**Calculated values of Young's modulus and birefringence, crystals that contain zinc**

This table collects calculated Young's modulus and birefringence for 9 crystals that contain zinc. The calculations used PBEsol and were carried out in the unnamed plane-wave code.

| crystal | Young's modulus (GPa) | birefringence, extraordinary less ordinary index |
|---|---|---|
| ZrTiZn2O6 (R3) | 193.7 | -0.0711 |
| MgZn3SiSnO8 (R3m) | 147.0 | 0.0233 |
| ZnBe3SeS3 (R3m) | 126.2 | 0.0223 |
| HfZn2SnO6 (R3) | 121.3 | -0.1209 |
| MgZnO2 (P3m1) | 116.5 | -0.0317 |
| RbZnF3 (cubic perovskite) | 97.8 | 0.0000 |
| ZnTlF3 (cubic perovskite) | 84.5 | 0.0000 |
| MgZn4S5 (I-4m2) | 78.5 | -0.0266 |
| Zn2GaAgS4 (I-42m) | 75.8 | -0.0152 |

The data give no clear connection between birefringence and Young's modulus.